**Exercise: band gaps for a set of crystals of space group P6_3mc**

The band gaps of 7 crystals of space group P6_3mc appear in the table that follows. They come from calculations with PBE0, carried out in PySCF. All geometries were taken from earlier relaxations with PBEsol. The mean atomic mass listed here is fixed by the formula and is not part of the computed data.

```
crystal  mean atomic mass (u)  band gap (eV)
Ge3Sn                      84          0.000
TaGaC2                     69          1.768
SiGe                       50          1.672
NbGaC2                     47          1.435
VGaC2                      36          1.650
VAlC2                      25          1.914
SiC                        20          4.006
```

The mean atomic mass and the band gap broadly move in opposite directions: the crystals with a higher mean atomic mass are, for the most part, those with a smaller band gap. Compare TaGaC2 with NbGaC2. The mean atomic mass of TaGaC2 is higher (69 u against 47 u), while its band gap is larger (1.768 eV against 1.435 eV).